**Computed lattice parameter a and density of selected crystals of the Cu3Au type that contain gallium**

For 7 crystals of the Cu3Au type that contain gallium, the lattice parameter a and density were calculated with VASP 6.6.1 at the PBEsol level. The results are given in the table. The mean atomic mass is not a result of the calculations but follows directly from the chemical formula.

| crystal | mean atomic mass (u) | a (Å) | density (g/cm³) |
|---|---|---|---|
| Ga3Se | 72 | 4.305 | 6.00 |
| GaGe3 | 72 | 4.196 | 6.46 |
| ScGa3 | 64 | 4.051 | 6.35 |
| GaSb3 | 109 | 4.647 | 7.20 |
| ZnGa3 | 69 | 4.064 | 6.79 |
| Ga3P | 60 | 4.105 | 5.77 |
| GaAg3 | 98 | 4.037 | 9.93 |

The highest density in the table is found for GaAg3 (9.93 g/cm³), and the lowest for Ga3P (5.77 g/cm³). A higher density is, in most cases, accompanied by a higher mean atomic mass. Not every pair fits. For ZnGa3 the density is 6.79 g/cm³ and the mean atomic mass is 69 u. For Ga3Se they are 6.00 g/cm³ and 72 u. The mean atomic mass of ZnGa3 is lower, although its density is higher. That Ga3Se is less dense than ZnGa3 while having heavier atoms is accounted for by the volume per atom alone. It is 19.9 Å³ for Ga3Se and 16.8 Å³ for ZnGa3, and density is the mean atomic mass divided by this volume.